Degree of spin polarisation near the Fermi level, formation energy and mean nearest-neighbour distance for a set of crystals of space group P-6m2 that contain tin

The table lists the degree of spin polarisation near the Fermi level, formation energy and mean nearest-neighbour distance of 9 crystals of space group P-6m2 that contain tin, calculated with PBE in VASP 6.6.1.

```
crystal	degree of spin polarisation (%)	formation energy (eV/atom)	mean nearest-neighbour distance (Å)
Zr3Mn3Sn2	11	-0.03	2.99
Ta3Mn3Sn2	15	0.12	2.72
CoAu2Sn	65	0.27	2.69
Fe3W3Sn2	9	0.28	2.63
Mn6InSn	3	0.20	2.53
GaFe6Sn	24	-0.02	2.52
Mn6GaSn	13	0.09	2.52
Co4SnP	13	0.06	2.38
MoSnBr2N2	30	0.04	2.31
```

The highest degree of spin polarisation near the Fermi level in the table is that of CoAu2Sn, 65 %, and the lowest is that of Mn6InSn, 3 %. The values show no clear connection between degree of spin polarisation near the Fermi level and mean nearest-neighbour distance. For the 4 crystals that contain manganese, the mean degree of spin polarisation near the Fermi level is 10 %. The rest have a mean of 28 %.